Calculated effective electron mass, density and band gap of crystals that contain copper

Each row gives the effective electron mass, density and band gap of one of 7 crystals that contain copper, as calculated with PBE in VASP 6.6.1.

```
crystal,structure,electron mass (mₑ),density (g/cm³),band gap (eV)
LaCuSO,P4/nmm,0.65,6.1,1.7
Ga3InCu4O8,P-3m1,0.48,6.0,0.5
AlGaCu2O4,Pnnm,0.53,5.5,1.3
MnCuO2,P-1,0.90,5.3,0.8
Lu3CuTe2S3,P-62m,0.54,4.8,1.5
CsCuAuCl3,Ama2,1.12,4.4,1.1
Na12CuAgAu2O8,Amm2,1.01,3.7,1.5
```

The tendency is clear but not strict: a larger effective electron mass usually means a lower density. An exception: LaCuSO, with effective electron mass 0.65 mₑ, has a density of 6.1 g/cm³, while AlGaCu2O4, with effective electron mass 0.53 mₑ, has 5.5 g/cm³. So LaCuSO has the larger effective electron mass, but its density is higher. Of all entries, CsCuAuCl3 has the largest effective electron mass, at 1.12 mₑ, and Ga3InCu4O8 the smallest, at 0.48 mₑ.